Crystals that contain barium: calculated maximum atomic spin moment, elastic constant C44 and transverse speed of sound

Below are 7 crystals that contain barium with their maximum atomic spin moment, elastic constant C44 and transverse speed of sound, as calculated using the unnamed code with r2SCAN.

```
crystal,structure,max. spin moment of an atom (μB),C44 (GPa),transverse speed of sound (km/s)
BaSrMn2F12,R-3m,2.564,23.87,2.50
Ba2GaOsO6,Fm-3m,1.355,114.06,3.32
Ba2Fe2Se2OF2,I4/mmm,3.468,41.14,2.49
Ba2AlRuO6,Fm-3m,1.689,133.31,3.91
Ba2AlOsO6,Fm-3m,1.348,131.50,3.58
Ba2InOsO6,Fm-3m,1.375,82.21,3.28
Ba2Fe2H2Se2O,I4/mmm,3.465,39.06,2.47
```

Elastic constant C44 ranges from 23.87 GPa for BaSrMn2F12 up to 133.31 GPa for Ba2AlRuO6. By and large, transverse speed of sound increases along with elastic constant C44 across these crystals. Compare Ba2Fe2Se2OF2 with BaSrMn2F12. The elastic constant C44 of Ba2Fe2Se2OF2 is higher (41.14 GPa against 23.87 GPa), yet its transverse speed of sound (2.49 km/s) is lower than that of BaSrMn2F12 (2.50 km/s). As a caveat, a calculation of this type cannot confirm that all of these crystals can be made. Some are known only on paper.